**Mean nearest-neighbour distances of crystals that contain arsenic**

I calculated the mean nearest-neighbour distances of 9 crystals that contain arsenic with MACE-MPA-0 in MACE 0.3.16, and the results are in the table below. The mean atomic mass in the table is not a result of the calculations. It follows directly from the formula.

```
crystal,mean nearest-neighbour distance (Å),mean atomic mass (u)
SbAsTe2Se (Imm2),2.9309,106.2
In4SbAs2P (Pmm2),2.6526,95.2
Al2InSb2As (I-4m2),2.6283,81.2
AlGaSbAs (R3m),2.5352,73.3
Al4GaSb2As3 (R3m),2.5168,64.6
AlGa4InAs2P4 (Cm),2.4140,57.9
Al2Ga2AsP3 (Cm),2.3935,45.2
ScPb2AsO6 (Fm-3m),2.0905,63.0
Ga4AsN3 (Pmm2),2.0441,49.5
```

SbAsTe2Se has the largest mean nearest-neighbour distance in the table, 2.9309 Å, and Ga4AsN3 the smallest, 2.0441 Å. There is a general tendency for the mean atomic mass and the mean nearest-neighbour distance to rise together, though not in every case. ScPb2AsO6 and AlGa4InAs2P4 go against this. The mean atomic mass of ScPb2AsO6 is higher (63.0 u against 57.9 u), but its mean nearest-neighbour distance is smaller than that of AlGa4InAs2P4 (2.0905 Å against 2.4140 Å).